For 6 crystals of space group P6_3mc we calculated the formation energy and net spin moment per atom with PBEsol in GPAW 26.7.0, and the table collects the results. Keep in mind that the mean atomic mass comes from the formula, not from the calculations.

```
crystal  formation energy (eV/atom)  mean atomic mass (u)  net moment per atom (μB)
BaMnO3                       -2.283                    48                      0.60
CeAgSn                       -0.490                   122                      0.33
CeAuSn                       -0.722                   152                      0.33
CeCuSn                       -0.461                   107                      0.29
CdCu2O3                      -0.533                    48                      0.14
Hf2MoC3                      -0.039                    81                      0.05
```

If you scan the net spin moment per atom column, the top value belongs to BaMnO3 with 0.60 μB and the bottom value to Hf2MoC3 with 0.05 μB. As a rough pattern, crystals with a larger net spin moment per atom tend to have a lower formation energy, though not every pair follows it. CeAgSn and CdCu2O3 go against the trend. CeAgSn has the larger net spin moment per atom of the two (0.33 μB versus 0.14 μB), but its formation energy of -0.490 eV/atom is higher than the -0.533 eV/atom we get for CdCu2O3.